Using LAMMPS at the EAM level, I obtained the volume per atom, density and maximum zone-centre phonon frequency without LO shift for 9 crystals that contain cobalt, as tabulated below.

```
crystal	volume per atom (Å³)	density (g/cm³)	max. phonon at Γ, no LO shift (cm⁻¹)
Fe2Co3Pt3 (R3m)	12.737	14.24	284.9
CoMo3 (P4/mmm)	14.885	9.67	278.9
Co2Ni4Pd (R-3m)	11.668	9.33	308.1
Al2CoPt (Heusler)	13.720	9.32	261.2
Co3Ni4Ag (P2/m)	11.921	9.04	297.2
CoCu3 (Pmmm)	11.653	8.89	289.7
CoNi3 (P4/mmm)	11.102	8.79	287.5
Fe2Co3Ni3 (Pmmm)	11.176	8.63	310.8
TiCo2Pd (P4mm)	13.711	8.24	285.0
```

In general, the volume per atom is smaller where the maximum zone-centre phonon frequency without LO shift is higher, although the trend is not strict. Compare Co2Ni4Pd and CoNi3. The maximum zone-centre phonon frequency without LO shift of Co2Ni4Pd is higher (308.1 cm⁻¹ against 287.5 cm⁻¹), but its volume per atom is larger (11.668 Å³ against 11.102 Å³), contrary to the tendency. The 4 crystals that contain nickel have a mean maximum zone-centre phonon frequency without LO shift of 300.9 cm⁻¹, against 279.9 cm⁻¹ for the rest. Fe2Co3Ni3 shows the highest maximum zone-centre phonon frequency without LO shift in the table, 310.8 cm⁻¹, while Al2CoPt shows the lowest, 261.2 cm⁻¹.